### Properties of tungsten-doped crystals: substitution energy, distance to the site's neighbours and density of states near the Fermi level

This table gives calculated substitution energy, distance to the site's neighbours and density of states near the Fermi level for 10 tungsten-doped crystals. The calculations used PBEsol and were run in the unnamed code.

```
crystal   crystal structure                     defect  substitution energy (eV)  mean distance to neighbours (Å)  DOS within 0.4 eV of the Fermi level (states/eV per atom)
Ta2Nb4C3                 Cm  W-doped, cell of 27 atoms                      0.48                             2.14                                                       0.41
NbN               NiAs type  W-doped, cell of 36 atoms                      2.05                             2.15                                                       0.19
ZrHfN2                P-6m2  W-doped, cell of 36 atoms                      3.31                             2.19                                                       0.27
CoSi2              fluorite  W-doped, cell of 24 atoms                      1.14                             2.32                                                       0.36
MoB2                   R-3m  W-doped, cell of 24 atoms                      0.26                             2.33                                                       0.29
MoP                 WC type  W-doped, cell of 36 atoms                      0.50                             2.44                                                       0.40
FeCo              CsCl type  W-doped, cell of 32 atoms                      1.05                             2.48                                                       0.96
Ti3PtSi4                 Pm  W-doped, cell of 32 atoms                      1.58                             2.59                                                       0.61
Au                      fcc  W-doped, cell of 27 atoms                      2.43                             2.85                                                       0.51
ZrHfV4                F-43m  W-doped, cell of 24 atoms                     -0.13                             2.97                                                       1.64
```

A larger distance to the site's neighbours tends to go with a higher density of states near the Fermi level, although the relation is not strict. The tendency does not hold for W-doped MoB2 and W-doped Ta2Nb4C3: W-doped MoB2 has the larger distance to the site's neighbours of the two, 2.33 Å against 2.14 Å, but its density of states near the Fermi level, 0.29 states/eV per atom, is lower than that of W-doped Ta2Nb4C3, 0.41 states/eV per atom. Similarly, W-doped Au has a larger distance to the site's neighbours than W-doped FeCo (2.85 Å and 2.48 Å, respectively), whereas its density of states near the Fermi level is lower, at 0.51 states/eV per atom against 0.96 states/eV per atom for W-doped FeCo. Values of the density of states near the Fermi level extend from 1.64 states/eV per atom in the case of W-doped ZrHfV4 to 0.19 states/eV per atom in the case of W-doped NbN. For the neutral defects listed, energies refer to exchange of atoms with the pure elements.